What follows is a table of 15 films that contain hafnium together with their minimum direct gap, ionisation energy and surface energy, each value calculated with PBEsol in GPAW.

```
crystal            crystal structure    film  minimum direct gap (eV)  ionisation energy (eV)  surface energy (J/m²)
HfSnO4(010)                   P2_1/c   4.8 Å                    2.390                     7.8                    1.4
HfSO(001)                      P2_13   8.5 Å                    2.388                     5.2                    1.6
HfTeO(11-20)                    P3m1   5.3 Å                    1.230                     5.3                    0.7
HfC(110)                 zinc blende  10.6 Å                    0.350                     3.2                    2.1
HfO2(001)                     rutile   6.4 Å                    4.232                     6.5                    1.7
HfWO4(100)                      P2_1   9.8 Å                    0.435                     4.6                    1.3
Sr2HfTiO6(100)                  I4/m  11.2 Å                    3.056                     6.2                    1.2
BaHfAg2O4(010)                  C2/m   5.1 Å                    1.078                     4.0                    0.8
HfGeTe4(110)                  Cmc2_1   3.8 Å                    1.226                     5.1                    0.5
BaHfN2(11-20)                    R3m   5.5 Å                    0.219                     2.8                    1.0
Hf2NiPtGe2(11-20)                R3m   4.2 Å                    0.282                     4.1                    2.1
BaHfTe3(100)                    Pnma  12.0 Å                    0.614                     5.1                    0.4
HfTiO4(100)                     C2/m  10.0 Å                    2.181                     6.0                    1.3
ZrHfO4(100)                     Pmmn   3.6 Å                    3.673                     6.1                    1.0
HfSnS4(100)                     P2_1  12.4 Å                    0.626                     6.5                    0.5
```

Comparing the columns shows that a larger minimum direct gap mostly accompanies a higher ionisation energy, even if the pattern has exceptions. The tendency does not hold for HfSnS4(100) and HfSO(001). Here the crystal with the higher ionisation energy is HfSnS4(100) (6.5 eV against 5.2 eV), but the minimum direct gap of HfSnS4(100) (0.626 eV) is smaller than that of HfSO(001) (2.388 eV).

Among all entries, HfO2(001) shows the largest minimum direct gap and BaHfN2(11-20) the smallest minimum direct gap, with values of 4.232 eV and 0.219 eV respectively. The 9 crystals that contain oxygen have a mean minimum direct gap of 2.296 eV, while the remaining crystals average 0.553 eV. The comparison of HfSO(001) with BaHfTe3(100) shows that nearly equal ionisation energy (5.2 eV against 5.1 eV) can come with a clearly different minimum direct gap (2.388 eV against 0.614 eV).